## Calculated minimum direct gap and formation energy for crystals of space group C2

The table lists the minimum direct gap and formation energy of 11 crystals of space group C2, calculated with PBE+D3(BJ) in Quantum ESPRESSO 7.5.

```
crystal,minimum direct gap (eV),formation energy (eV/atom)
ZnHg2Te3,0.76,-0.13
ZnHg2S3,1.40,-0.39
Cd3SeS2,0.67,-0.57
Bi4Se3O3,0.78,-0.66
SiPbBr6,2.21,-0.93
TeSe11,0.37,0.00
SiGeAs2Cl2,1.18,-0.15
SiPbI6,0.82,-0.65
CdSi2PbO7,1.55,-1.98
InB5Sb3N3,0.58,0.23
CdSi2SnO7,3.00,-2.22
```

As a tendency, the formation energy decreases as the minimum direct gap increases, so crystals with a larger minimum direct gap mostly show a lower formation energy. The tendency does not hold for ZnHg2S3 and Bi4Se3O3. Although the minimum direct gap of ZnHg2S3 is larger (1.40 eV against 0.78 eV), its formation energy is higher (-0.39 eV/atom against -0.66 eV/atom). The minimum direct gap ranges from 0.37 eV for TeSe11 to 3.00 eV for CdSi2SnO7. Grouping the crystals shows that the 5 which contain silicon reach a mean minimum direct gap of 1.75 eV, against 0.76 eV for the others. These calculations do not show whether all of these crystals can be made, and some of them exist only on paper.